This table gives the band gaps of 9 crystals of space group P4/mmm. The values come from revPBE calculations run in FLEUR MaX-R8.1. A prior relaxation with PBE provided the structures for these calculations. The column with the mean atomic mass comes from the formula alone.

| crystal | band gap (eV) | mean atomic mass (u) |
|---|---|---|
| BaSrHf2O6 | 3.7 | 67.8 |
| BaSrZr2O6 | 3.3 | 50.3 |
| NaLaZr2O6 | 3.2 | 44.0 |
| BaSrTi2O6 | 1.8 | 41.7 |
| TaInSn2O6 | 1.6 | 62.9 |
| Mn2PdRh | 0.0 | 79.8 |
| Mn2PdIr | 0.0 | 102.1 |
| CuMo | 0.0 | 79.7 |
| FePd | 0.0 | 81.1 |

Crystals with a higher mean atomic mass mostly have a smaller band gap. This is a tendency, and exceptions occur. BaSrHf2O6 and BaSrTi2O6 go against this tendency. BaSrHf2O6 has the higher mean atomic mass of the two (67.8 u against 41.7 u). Yet its band gap is larger (3.7 eV against 1.8 eV). In the series BaSrTi2O6 1.8 eV, BaSrZr2O6 3.3 eV, BaSrHf2O6 3.7 eV, only one element changes, moving down its group. The band gap increases every time. The 5 crystals that contain oxygen have a mean band gap of 2.7 eV. The other crystals have a mean of 0.0 eV. Measured band gaps are usually larger than those calculated with revPBE.